## Films that contain tellurium and their ionisation energy, band gap and mean nearest-neighbour distance

The table lists 16 films that contain tellurium. For each, it gives the ionisation energy, band gap and mean nearest-neighbour distance. All values were calculated with r2SCAN in VASP.

| crystal | crystal structure | film | ionisation energy (eV) | band gap (eV) | mean nearest-neighbour distance (Å) |
|---|---|---|---|---|---|
| Bi2TeO2(101) | I4/mmm | 7.6 Å | 4.33 | 1.156 | 2.34 |
| NaLaTe2(10-10) | R-3m | 6.6 Å | 4.53 | 1.610 | 3.06 |
| Pb2TeS(11-20) | R-3m | 10.9 Å | 4.58 | 0.442 | 2.91 |
| Sn3Te2Se(11-20) | P-3m1 | 4.4 Å | 4.88 | 1.222 | 2.85 |
| PbTe(110) | rock salt | 9.1 Å | 4.93 | 1.204 | 3.06 |
| RhAsTe(001) | P2_13 | 6.2 Å | 5.01 | 0.458 | 2.47 |
| MgTe2(110) | Pa-3 | 12.4 Å | 5.04 | 1.206 | 2.81 |
| Zn5TeS4(100) | I-4m2 | 5.9 Å | 5.24 | 1.786 | 2.32 |
| ZnBeHgTe3(010) | Cm | 8.5 Å | 5.41 | 1.940 | 2.51 |
| MgCdHgTe3(010) | Imm2 | 6.9 Å | 5.44 | 1.654 | 2.78 |
| ZnCd4Te5(11-20) | R3m | 6.8 Å | 5.51 | 1.944 | 2.74 |
| ZnHgTeSe(11-20) | P3m1 | 12.9 Å | 5.53 | 0.979 | 2.53 |
| ZnTe(110) | zinc blende | 4.3 Å | 5.62 | 2.722 | 2.57 |
| ZnCdTe2(11-20) | P3m1 | 8.8 Å | 5.64 | 2.238 | 2.66 |
| ZnCd4Te4Se(11-20) | R3m | 4.5 Å | 5.71 | 2.382 | 2.66 |
| MgCdTe2(11-20) | R3m | 11.4 Å | 5.79 | 2.254 | 2.77 |

ZnTe(110) has the largest band gap in the table, at 2.722 eV. Pb2TeS(11-20) has the smallest, at 0.442 eV. A higher ionisation energy mostly goes with a larger band gap. The link is not strict. Not every pair fits. ZnHgTeSe(11-20) has the higher ionisation energy, 5.53 eV compared with 4.53 eV for NaLaTe2(10-10). Its band gap, 0.979 eV, is smaller than the 1.610 eV of NaLaTe2(10-10). The mean band gap is 2.094 eV for the 5 crystals that contain cadmium. It is 1.339 eV for the remaining ones.